# Maximum gap near the Fermi level and maximum atomic spin moment computed for point defects in crystals that contain oxygen

The maximum gap near the Fermi level and maximum atomic spin moment of 9 point defects in crystals that contain oxygen are given in the table. All of them were obtained from calculations with vdW-DF-cx in SIESTA. For the crystal structures, a relaxation with another method, r2SCAN, was done first.

| crystal | crystal structure | defect | max. gap near the Fermi level (eV) | max. spin moment of an atom (μB) |
|---|---|---|---|---|
| SnO2 | I4_1/amd | P-doped, cell of 30 atoms | 0.358 | 0.79 |
| Ta2O5 | C2/c | 5% N | 2.063 | 0.63 |
| ZrO2 | P4_2/nmc | Ta-doped, cell of 24 atoms | 3.766 | 0.57 |
| YScSi2O7 | C2 | Bi-doped, cell of 33 atoms | 2.831 | 0.33 |
| LaAlO3 | R-3c | 7.14% Pb | 2.482 | 0.28 |
| Al2SiO5 | P-1 | Al-on-Si antisite (site 1 of 2), cell of 32 atoms | 5.685 | 0.25 |
| SnSiO4 | P2_1 | Bi-doped, cell of 24 atoms | 1.917 | 0.22 |
| ZnSiO3 | R-3 | B-doped, cell of 40 atoms | 3.561 | 0.21 |
| In2O3 | R-3c | 6.25% Li | 1.294 | 0.18 |

Knowing the maximum gap near the Fermi level of a crystal here tells you little about its maximum atomic spin moment. The maximum atomic spin moment ranges from 0.18 μB for In2O3 with 6.25% Li up to 0.79 μB for P-doped SnO2. If you separate out the 4 crystals that contain silicon, their mean maximum atomic spin moment is 0.25 μB, compared with 0.49 μB for the rest.